Calculated maximum shift of a host atom, maximum gap near the Fermi level and outward shift of the neighbours are given for 10 point defects in crystals that contain germanium. The calculations used r2SCAN and were run in VASP.

| crystal | crystal structure | defect | max. shift of a host atom (Å) | max. gap near the Fermi level (eV) | mean outward shift of neighbours (Å) |
|---|---|---|---|---|---|
| SiGe | zinc blende | Si vacancy, cell of 31 atoms | 0.093 | 0.273 | -0.093 |
| ScGeBiTe4 | – | Bi-on-Sc antisite, sheet, cell of 28 atoms | 0.292 | 1.205 | 0.151 |
| SiGe3O8 | C2 | Si-on-Ge antisite (site 1 of 2), cell of 24 atoms | 0.144 | 4.678 | -0.121 |
| Si2GeN4 | Pm | N vacancy (site 6 of 8), cell of 27 atoms | 0.117 | 1.097 | -0.112 |
| HfGe2SnO8 | Cmm2 | Hf-on-Ge antisite (site 2 of 2), cell of 24 atoms | 0.151 | 3.084 | 0.114 |
| Ge2TeSe | Cm | Te-on-Se antisite (site 2 of 3), cell of 36 atoms | 0.127 | 0.372 | 0.061 |
| HfGeO4 | P6_3mc | Ge-on-Hf antisite, cell of 36 atoms | 0.195 | 4.676 | -0.177 |
| Ge7Te6Se | R3 | Ge-on-Te antisite (site 1 of 2), cell of 28 atoms | 0.296 | 0.415 | -0.192 |
| Ge2Sn4Te3Se3 | P3m1 | Sn vacancy (site 2 of 4), cell of 35 atoms | 0.299 | 0.584 | 0.125 |
| InCuGeSe4 | I-4 | Cu-on-In antisite, cell of 35 atoms | 0.234 | 1.048 | -0.213 |

No clear relation between the maximum shift of a host atom and the maximum gap near the Fermi level is apparent in this table.